Using SevenNet-l3i5 in SevenNet, the density and Poisson's ratio were calculated for 14 crystals of space group C2/m, and the results are tabulated below. The mean atomic mass is fixed by the formula and does not depend on the calculations.

```
crystal      density (g/cm³)  Poisson's ratio  mean atomic mass (u)
CoAu2Rh                14.82            0.399                   139
Hf4ZnPt                13.60            0.398                   162
AlIn6N7                 7.73            0.290                    58
Nb2As3                  7.09            0.308                    82
Sr2TaRuO6               7.06            0.380                    55
Ga3WMo2O12              6.44            0.314                    43
La2ScInO6               6.29            0.314                    53
RbSrFe4As4              5.95            0.321                    70
Sc2AlGaInN5             5.65            0.314                    37
ZnSnO3                  5.40            0.314                    46
ScInCu2O4               5.35            0.366                    44
Mg4ZrHfO8               4.84            0.293                    35
Li2Al3AgO6              4.35            0.381                    25
Al5In                   3.73            0.445                    42
```

The highest Poisson's ratio belongs to Al5In and the lowest Poisson's ratio to AlIn6N7. No clear link between the Poisson's ratio and the mean atomic mass appears in these data.